Oxygen vacancies compared by maximum shift of a host atom, defect formation energy and outward shift of the neighbours

This table covers 15 oxygen vacancies and gives maximum shift of a host atom, defect formation energy and outward shift of the neighbours for each. The values come from PBE calculations run in VASP 6.6.1.

```
crystal	crystal structure	defect	max. shift of a host atom (Å)	defect formation energy (eV)	mean outward shift of neighbours (Å)
Y2TaNbO8	P2	O vacancy (site 3 of 4), cell of 23 atoms	0.208	6.4	-0.14
Li2TaNbO6	Amm2	O vacancy (next to 1 Nb), cell of 29 atoms	0.654	5.3	0.65
Mg4MnO5	R-3m	O vacancy (site 2 of 3), cell of 39 atoms	0.059	5.2	-0.01
SrTiO3	cubic perovskite	O vacancy, cell of 39 atoms	0.108	5.2	0.08
ZrTi2Pb3O9	Pmm2	O vacancy (site 6 of 6), cell of 29 atoms	0.599	5.1	0.41
ZrTiO4	I-4m2	O vacancy (next to 2 Ti and 1 Zr), +1.6% biaxial strain in the (001) plane, cell of 29 atoms	0.251	4.9	0.21
Si3GeO8	Pmmm	O vacancy (site 3 of 4), cell of 35 atoms	0.710	4.5	-0.19
Hf3NbO8	Pmm2	O vacancy (site 4 of 6), cell of 23 atoms	0.291	4.5	-0.29
Cd3SiO5	P4/nmm	O vacancy (2-fold site), cell of 35 atoms	0.442	4.3	-0.08
HfGeSn2O8	Imm2	O vacancy (site 2 of 4), cell of 35 atoms	0.378	4.0	-0.04
MgZn7O8	Pm	O vacancy (site 3 of 8), cell of 31 atoms	0.220	3.7	-0.18
SiO2	Pbcn	O vacancy, cell of 23 atoms	0.084	2.4	-0.04
CuSnO2	Pm	O vacancy (site 1 of 6), cell of 23 atoms	0.234	2.4	0.11
Ba2LaCu3O7	Pmmm	O vacancy (site 2 of 4), cell of 25 atoms	0.192	0.8	0.09
NbO2	–	O vacancy, sheet, cell of 35 atoms	1.092	-0.7	-0.13
```

The largest outward shift of the neighbours belongs to the O vacancy in Li2TaNbO6 (0.65 Å), and the smallest outward shift of the neighbours to the O vacancy in Hf3NbO8 (-0.29 Å). Across these rows, outward shift of the neighbours and defect formation energy vary without a clear pattern.

The defects are neutral. Their energies are for atoms exchanged with the pure elements.